Summary of distance to the site's neighbours, substitution energy and change in volume per atom for titanium-doped crystals

For 8 titanium-doped crystals we calculated the distance to the site's neighbours, substitution energy and change in volume per atom with SevenNet-l3i5+D3(BJ), running SevenNet 0.13.0, and the results are summarised below.

```
crystal	crystal structure	defect	mean distance to neighbours (Å)	substitution energy (eV)	change in volume (%)
AlGa3Sb4	R3m	Ti-doped, cell of 32 atoms	2.6236	0.62	1.1
TaAs	I4_1md	Ti-doped, cell of 36 atoms	2.5867	-0.82	-0.1
PtSeS	P3m1	Ti-doped, cell of 24 atoms	2.5452	-2.27	-0.2
GaInAs2	P-4m2	Ti-doped, cell of 32 atoms	2.4979	-0.04	-0.1
VCu3S4	I-42m	Ti-doped, cell of 32 atoms	2.2641	-1.33	0.7
YScAlN3	Cm	Ti-doped, cell of 24 atoms	2.2012	0.66	-1.1
Y2O3	Ia-3	Ti-doped, cell of 40 atoms	2.0676	2.14	-2.1
ScInO3	R3c	Ti-doped, cell of 40 atoms	2.0318	-3.34	-1.2
```

On the whole, the change in volume per atom is larger where the distance to the site's neighbours is larger. One exception is Ti-doped PtSeS, whose distance to the site's neighbours of 2.5452 Å is larger than the 2.2641 Å of Ti-doped VCu3S4, whilst its change in volume per atom, -0.2 %, is smaller than 0.7 %. Ti-doped AlGa3Sb4 has the largest change in volume per atom in the table (1.1 %), and Ti-doped Y2O3 the smallest change in volume per atom (-2.1 %).

The energies are for neutral defects, taking the pure elements as the source and sink of atoms.